Point defects in crystals that contain tantalum: outward shift of the neighbours and density of states near the Fermi level

All values in the table are calculated results: the outward shift of the neighbours and density of states near the Fermi level of 15 point defects in crystals that contain tantalum, obtained with PBE in VASP.

| crystal | crystal structure | defect | mean outward shift of neighbours (Å) | DOS within 0.4 eV of the Fermi level (states/eV per atom) |
|---|---|---|---|---|
| TaRuN | P4/nmm | N vacancy, cell of 23 atoms | −0.1 | 0.68 |
| TaCo6Mo | P4/mmm | Mo vacancy, cell of 31 atoms | −0.1 | 1.04 |
| TaRu3 | Cu3Au type | Ru-on-Ta antisite, cell of 32 atoms | −0.1 | 1.08 |
| TiTaAl4 | Amm2 | Al vacancy (site 2 of 4), cell of 35 atoms | 0.0 | 0.45 |
| TiTaSi4 | F222 | Ti vacancy, cell of 35 atoms | 0.0 | 0.31 |
| Ta3Al5 | P4/mmm | Ta vacancy (site 1 of 3), cell of 31 atoms | 0.0 | 0.53 |
| Ta2N | P-31m | N vacancy (site 2 of 2), cell of 26 atoms | 0.0 | 0.44 |
| Ta6CN2 | P-31m | C-on-N antisite, cell of 27 atoms | 0.0 | 0.33 |
| TaMo7N8 | P3m1 | N vacancy (site 4 of 4), cell of 31 atoms | 0.0 | 0.45 |
| TaAlB4 | Pmmm | B vacancy (site 2 of 2), cell of 23 atoms | 0.1 | 0.18 |
| TaMoCN | P3m1 | N vacancy, cell of 35 atoms | 0.1 | 0.39 |
| ZrTaC2 | R-3m | C vacancy, cell of 27 atoms | 0.1 | 0.27 |
| TaN | NiAs type | Ta vacancy, cell of 35 atoms | 0.1 | 0.24 |
| BaTaAl4Au4 | P4mm | Au-on-Al antisite (site 2 of 3), cell of 30 atoms | 0.1 | 0.50 |
| Ta3NbSi4C8 | P3m1 | Nb-on-Si antisite (site 2 of 4), cell of 48 atoms | 0.1 | 0.22 |

The Ru-on-Ta antisite in TaRu3 comes out with the highest density of states near the Fermi level in the table, 1.08 states/eV per atom, while the B vacancy in TaAlB4 has the lowest, 0.18 states/eV per atom. Crystals with a larger outward shift of the neighbours mostly have a lower density of states near the Fermi level. This does not hold for the Au-on-Al antisite in BaTaAl4Au4 and the Ti vacancy in TiTaSi4, though: the outward shift of the neighbours of the Au-on-Al antisite in BaTaAl4Au4 is larger (0.1 Å compared with 0.0 Å), yet its density of states near the Fermi level is higher than that of the Ti vacancy in TiTaSi4 (0.50 states/eV per atom compared with 0.31 states/eV per atom).